### Data set: elastic constant C33 and volume per atom of crystals of space group P4mm

What follows is a table of elastic constant C33 and volume per atom for 8 crystals of space group P4mm, computed with MACE at the MACE-MPA-0 level.

```
crystal      C33 (GPa)  volume per atom (Å³)
Li4Fe4BiAs3      96.14                  15.5
ZnCo3PdPt3      277.10                  13.7
LuFeBC          199.92                  11.7
LiTi2Ag          56.78                  17.2
Ni3Ag3Sn2       103.69                  16.2
ZrTaZnPd        147.56                  17.3
NbAlCoCu        285.98                  13.4
Al3NiIrRu       334.23                  13.1
```

The elastic constant C33 ranges from 56.78 GPa for LiTi2Ag up to 334.23 GPa for Al3NiIrRu. The volumes per atom and elastic constants C33 in the table broadly move in opposite directions, so that a crystal with a larger volume per atom usually has a lower elastic constant C33. One departure from this trend is ZrTaZnPd: its volume per atom of 17.3 Å³ is larger than that of Li4Fe4BiAs3 (15.5 Å³), yet its elastic constant C33, 147.56 GPa, is higher than the 96.14 GPa of Li4Fe4BiAs3.